# Calculated band gap, electron affinity and ionisation energy of films that contain tellurium

This table contains 12 films that contain tellurium. For each, the band gap, electron affinity and ionisation energy were calculated with HSE03 in VASP 6.6.1. The geometries had been relaxed with PBE before the present calculations.

| crystal | crystal structure | film | band gap (eV) | electron affinity (eV) | ionisation energy (eV) |
|---|---|---|---|---|---|
| TeO2(010) | P2_12_12_1 | 10.2 Å | 3.801 | 2.7 | 6.5 |
| Cd2TeS(11-20) | – | 8 Å, Te at the surface | 2.483 | 3.6 | 6.1 |
| CdHgTeSe(11-20) | – | 9 Å, Te at the surface | 1.719 | 4.1 | 5.8 |
| ScCuTe2(11-20) | P3m1 | 8.5 Å | 1.622 | 3.7 | 5.4 |
| Sc2GeTe4(100) | I-4m2 | 5.9 Å | 1.259 | 3.9 | 5.2 |
| InCuTe2(110) | I-42d | 8.9 Å | 1.256 | 3.9 | 5.2 |
| Pb5TeS4(11-20) | R-3m | 4.3 Å | 2.080 | 3.1 | 5.1 |
| Pb3Te2S(10-10) | P-3m1 | 15.6 Å | 0.859 | 4.0 | 4.8 |
| Sn2TeSe(11-20) | R-3m | 8.8 Å | 0.982 | 3.8 | 4.8 |
| Sc2GeTe2Se2(100) | Imm2 | 8.6 Å | 0.937 | 3.8 | 4.8 |
| Pb3TeSe2(100) | Immm | 6.4 Å | 1.571 | 3.2 | 4.8 |
| SnPb2TeS2(11-20) | P3m1 | 8.7 Å | 1.320 | 3.4 | 4.7 |

The band gap ranges from 0.859 eV for Pb3Te2S(10-10) to 3.801 eV for TeO2(010). Across the table, the band gap mostly increases with the ionisation energy. InCuTe2(110) and Pb3TeSe2(100) depart from this tendency. The ionisation energy of InCuTe2(110) is higher (5.2 eV against 4.8 eV), but its band gap is smaller (1.256 eV against 1.571 eV).